The table lists the band gap and net spin moment per atom of 8 crystals of space group R3m that contain oxygen. All values were calculated with r2SCAN in VASP.

```
crystal    band gap (eV)  net moment per atom (μB)
NiBiO3              0.00                     0.200
SrTiO2              0.00                     0.000
MnBiO3              0.00                     0.800
TiSbO3              0.27                     0.200
GaInCuO4            0.00                     0.144
MgFe4NiO8           0.67                     1.571
LaFeO3              1.57                     0.000
ZnFe4NiO8           0.63                     1.571
```

3 crystals in the table contain iron. Their mean band gap is 0.96 eV. The others average 0.05 eV. The band gap and the net spin moment per atom are not clearly related here.